### Mean nearest-neighbour distance and band gap of sheets that contain tungsten

This table covers 10 sheets that contain tungsten. It shows the mean nearest-neighbour distance and band gap of each. The values were computed with LDA, using GPAW.

| crystal | form | mean nearest-neighbour distance (Å) | band gap (eV) |
|---|---|---|---|
| W2Mo2SeS7 | single layer | 2.39 | 1.773 |
| WMo3Se4S4 | single layer | 2.42 | 1.686 |
| W2Mo2Se5S3 | single layer | 2.43 | 1.672 |
| W2TeS3 | single layer | 2.43 | 1.664 |
| WS2 | turned 180°, S over a hollow | 2.38 | 1.464 |
| W4Te5Se3 | single layer | 2.60 | 0.000 |
| NbWTeS3 | single layer | 2.45 | 0.000 |
| W4TeSe7 | single layer | 2.53 | 0.000 |
| NbWTe3S | single layer | 2.56 | 0.000 |
| NbWTe4 | single layer | 2.70 | 0.000 |

Crystals with a larger mean nearest-neighbour distance mostly have a smaller band gap. This is a tendency, not a strict rule. An exception: WMo3Se4S4 has a mean nearest-neighbour distance of 2.42 Å, above the 2.38 Å of WS2. Its band gap, 1.686 eV, is larger than the 1.464 eV of WS2. The largest mean nearest-neighbour distance belongs to NbWTe4, with 2.70 Å. The smallest belongs to WS2, with 2.38 Å.